# Minimum optical phonon frequency, volume per atom and shear modulus computed for crystals of space group P3m1

For 9 crystals of space group P3m1 we calculated the minimum optical phonon frequency, volume per atom and shear modulus with PET-OMAD-S, using UPET 0.3.1, and the results are collected in the table below.

```
crystal      min. optical phonon at Γ (cm⁻¹)  volume per atom (Å³)  shear modulus (GPa)
MgCd5Te3Se3                             17.6                 30.93                 13.2
ZnPb4TeSe4                              22.1                 28.94                 18.5
Al3Ga2BSb6                              28.9                 26.97                 28.9
CdHgS2                                  28.9                 25.03                 14.8
CdSn2Se2S                               58.7                 24.03                 21.0
Al4Ga2As5N                              37.9                 20.82                 23.1
BaAlGeH                                103.5                 20.75                 35.5
HfTi2SiC4                               62.6                 12.87                 41.7
Zr3Ta2MoC6                              75.3                 11.59                162.9
```

The volume per atom and the minimum optical phonon frequency broadly move in opposite directions: a larger volume per atom usually comes with a lower minimum optical phonon frequency. CdSn2Se2S and Al4Ga2As5N go against this tendency: with a volume per atom of 24.03 Å³, CdSn2Se2S exceeds Al4Ga2As5N (20.82 Å³) in this respect, yet its minimum optical phonon frequency, 58.7 cm⁻¹, is higher than that of Al4Ga2As5N, 37.9 cm⁻¹. At one end of the range sits BaAlGeH, whose minimum optical phonon frequency is 103.5 cm⁻¹, and at the other end sits MgCd5Te3Se3, with 17.6 cm⁻¹. Although the volume per atom is almost identical for Al4Ga2As5N (20.82 Å³) and BaAlGeH (20.75 Å³), the minimum optical phonon frequency is 37.9 cm⁻¹ for the former and 103.5 cm⁻¹ for the latter.